**Calculated elastic constant C13, formation energy and elastic constant C12 for crystals that contain bismuth**

The table lists elastic constant C13, formation energy and elastic constant C12 for 12 crystals that contain bismuth. All values were calculated with PET-OMat-S in UPET 0.3.1.

| crystal | structure | C13 (GPa) | formation energy (eV/atom) | C12 (GPa) |
|---|---|---|---|---|
| MoBiN3 | P4mm | 41.2 | 0.1038 | 86.86 |
| Mg2Bi | P6/mmm | -2.3 | 0.0654 | 53.00 |
| AgAu2Bi | P-6m2 | 68.0 | 0.0540 | 76.69 |
| Ga4InBi5 | R3m | 19.9 | 0.0487 | 24.34 |
| InSnBi | I4mm | 39.2 | 0.0442 | 40.17 |
| Pd2RuBi3 | R-3c | 63.7 | -0.0575 | 85.58 |
| In2Au2Bi | P3m1 | 43.4 | -0.1250 | 47.49 |
| Al2BiP | R3m | 29.1 | -0.1352 | 32.28 |
| Ga4In4BiSb3As4 | R3m | 20.0 | -0.1733 | 29.35 |
| PdPt3Bi8 | R-3 | 60.1 | -0.1884 | 53.98 |
| Na2LaBiSb | P4/nmm | 18.9 | -0.4318 | 18.46 |
| LiBiTe2 | I4_1/amd | 10.6 | -0.4778 | 12.43 |

Of all the crystals here, AgAu2Bi has the highest elastic constant C13. Its value is 68.0 GPa. The lowest elastic constant C13 is that of Mg2Bi, -2.3 GPa. In most cases, the elastic constant C12 is higher when the elastic constant C13 is higher. This is a tendency, not a law. Not every crystal fits. Ga4In4BiSb3As4 has a higher elastic constant C13 than Mg2Bi (20.0 GPa against -2.3 GPa), but a lower elastic constant C12 (29.35 GPa against 53.00 GPa).